**Calculated maximum zone-centre phonon frequency without LO shift and Fermi velocity of crystals of space group P4/mmm**

For this exercise we took 17 crystals of space group P4/mmm and calculated their maximum zone-centre phonon frequency without LO shift and Fermi velocity with PBE, using GPAW. The results are in the table. We did not calculate the mean atomic mass. It came straight from the formula of each crystal.

| crystal | mean atomic mass (u) | max. phonon at Γ, no LO shift (cm⁻¹) | mean Fermi velocity (×10⁵ m/s) |
|---|---|---|---|
| In3Au | 135 | 98 | 9.716 |
| NaSb | 72 | 168 | 10.519 |
| IrRu | 147 | 168 | 6.656 |
| TaIr | 187 | 172 | 6.282 |
| GaCuTeSe | 85 | 172 | 7.070 |
| FeAg | 82 | 213 | 3.761 |
| Zn2CoAg | 74 | 228 | 4.620 |
| CuRu | 82 | 240 | 3.591 |
| Ga2Co | 66 | 245 | 5.076 |
| TaCo2Rh | 100 | 246 | 2.930 |
| WMo | 140 | 252 | 5.926 |
| AlCu3 | 54 | 283 | 10.073 |
| NbAlCo2 | 59 | 338 | 3.804 |
| Al2CoRh | 54 | 412 | 3.738 |
| CoNiB2 | 35 | 437 | 4.224 |
| ZrTaC2 | 74 | 616 | 7.385 |
| TiTaC2 | 63 | 623 | 6.748 |

The Fermi velocity was highest for NaSb at 10.519 ×10⁵ m/s and lowest for TaCo2Rh at 2.930 ×10⁵ m/s. We looked for a trend between the Fermi velocity and the maximum zone-centre phonon frequency without LO shift and did not find one in this table. We split the table into two groups. The 6 crystals that contain cobalt had a mean Fermi velocity of 4.065 ×10⁵ m/s, and the rest had a mean of 7.066 ×10⁵ m/s. With a Fermi velocity of 6.656 ×10⁵ m/s, IrRu was almost level with TiTaC2 at 6.748 ×10⁵ m/s. The maximum zone-centre phonon frequency without LO shift, however, was 168 cm⁻¹ for IrRu and 623 cm⁻¹ for TiTaC2.